Table of maximum atomic spin moment and gap between filled and empty levels for point defects in crystals that contain gallium

This table reports calculated maximum atomic spin moment and gap between filled and empty levels for 9 point defects in crystals that contain gallium. The calculations were made with r2SCAN+D4 in VASP. All structures had first been relaxed using r2SCAN.

| crystal | crystal structure | defect | max. spin moment of an atom (μB) | gap between filled and empty levels (eV) |
|---|---|---|---|---|
| CsGaS2 | C2/c | Cs vacancy, cell of 31 atoms | 0.07 | 0.00 |
| Ga2In3Sb2As3 | R3m | In vacancy (next to 1 As and 3 Sb), cell of 29 atoms | 0.12 | 0.00 |
| Al2GaInS6 | R3 | Hg-doped, cell of 30 atoms | 0.09 | 0.00 |
| InGaZnO4 | R3m | Sr-doped, cell of 28 atoms | 0.08 | 0.00 |
| AlGaAg2S4 | I-4 | Ga vacancy, cell of 31 atoms | 0.24 | 0.09 |
| AlGaO3 | R32 | Al vacancy, cell of 39 atoms | 0.53 | 0.16 |
| Mg2Al3GaO8 | Cm | Mg vacancy (site 2 of 2), cell of 27 atoms | 0.52 | 0.31 |
| Al3Ga2In3N8 | Pm | 6.25% C | 0.33 | 0.40 |
| Al2GaIn3N6 | Cm | N interstitial, cell of 25 atoms | 0.40 | 0.71 |

Among these crystals, the maximum atomic spin moment reaches its maximum of 0.53 μB for the Al vacancy in AlGaO3 and its minimum of 0.07 μB for the Cs vacancy in CsGaS2. The table shows a general trend of larger gaps between filled and empty levels in crystals with larger maximum atomic spin moments.

The tendency does not hold for the Al vacancy in AlGaO3 and Al3Ga2In3N8 with 6.25% C. The maximum atomic spin moment is 0.53 μB for the Al vacancy in AlGaO3 and 0.33 μB for Al3Ga2In3N8 with 6.25% C, so it is larger for the Al vacancy in AlGaO3, whereas the gap between filled and empty levels of the Al vacancy in AlGaO3 (0.16 eV) is smaller than that of Al3Ga2In3N8 with 6.25% C (0.40 eV). Of the crystals in the table, 6 contain aluminium. Their mean maximum atomic spin moment is 0.35 μB, compared with 0.09 μB for the remaining ones.